The table below holds transverse speed of sound and mean nearest-neighbour distance for 9 crystals of space group P-43m that contain tellurium. All values were calculated with PET-OMAD-S using UPET.

```
crystal    transverse speed of sound (km/s)  mean nearest-neighbour distance (Å)
Na5Li3Te4                              1.73                               3.0051
Zn3BeTe4                               2.20                               2.5232
Zn4Te3O                                2.18                               2.2705
ZnCd3Te4                               1.66                               2.7108
Mg3ZnTe4                               1.76                               2.7021
BeHg3Te4                               1.43                               2.5953
CdHg3Te4                               1.15                               2.8192
Be4TeS3                                3.95                               2.1635
Mg3CdTe4                               1.53                               2.7894
```

Crystals with a larger mean nearest-neighbour distance mostly have a lower transverse speed of sound. Exception: Na5Li3Te4 has the larger mean nearest-neighbour distance (3.0051 Å vs 2.5953 Å for BeHg3Te4), but its transverse speed of sound is higher (1.73 km/s vs 1.43 km/s). Crystals that contain beryllium: 3, mean transverse speed of sound 2.53 km/s. All others: mean 1.67 km/s. Of all entries, Be4TeS3 has the highest transverse speed of sound and CdHg3Te4 the lowest (3.95 km/s and 1.15 km/s).